This section reports the density of states near the Fermi level and work function of 18 films with (010) faces. The values were computed at the r2SCAN+rVV10 level using VASP. The crystal structures had been relaxed with PBE before these calculations.

| crystal | crystal structure | film | DOS within 0.2 eV of the Fermi level (states/eV per atom) | work function (eV) |
|---|---|---|---|---|
| TiAlAs(010) | Fdd2 | 4.4 Å | 0.7 | 4.0 |
| NiPtGe2(010) | P2_1/m | 7.3 Å | 0.5 | 4.8 |
| TaW2CN2(010) | Amm2 | 8.8 Å | 0.4 | 4.8 |
| VW3Si8(010) | Immm | 3.9 Å | 1.0 | 4.6 |
| Ba2PdO3(010) | Immm | 6.2 Å | 0.6 | 3.4 |
| ZrHfH4(010) | C2/m | 5.3 Å | 0.3 | 2.8 |
| TaNb2W2Mo(010) | – | 9 Å, Ta at the surface | 0.8 | 4.9 |
| TiMo2(010) | Fmmm | 11.4 Å | 1.0 | 4.6 |
| WSiGe(010) | – | 8 Å, Ge at the surface | 0.5 | 4.5 |
| Hf2TiN3(010) | Immm | 8.9 Å | 0.5 | 2.2 |
| W3Si5Ge(010) | Fmm2 | 6.9 Å | 0.6 | 4.4 |
| NbWSi4(010) | Cmmm | 16.1 Å | 0.3 | 4.4 |
| Hf4CN(010) | Cmmm | 7.6 Å | 0.7 | 3.6 |
| WMo(010) | Cmmm | 6.7 Å | 0.8 | 4.9 |
| B2AsN(010) | C2/m | 3.9 Å | 0.2 | 5.0 |
| TiTa4WC6(010) | C2/m | 9.4 Å | 0.3 | 4.0 |
| CuSe2(010) | Pnnm | 12.5 Å | 0.5 | 5.3 |
| PtSi(010) | Pnma | 7.3 Å | 0.4 | 5.0 |

No clear trend connects the density of states near the Fermi level with the work function here. The 3 crystals that contain hafnium have a mean work function of 2.9 eV. For the others, the mean is 4.6 eV. The work function ranges from 2.2 eV for Hf2TiN3(010) to 5.3 eV for CuSe2(010).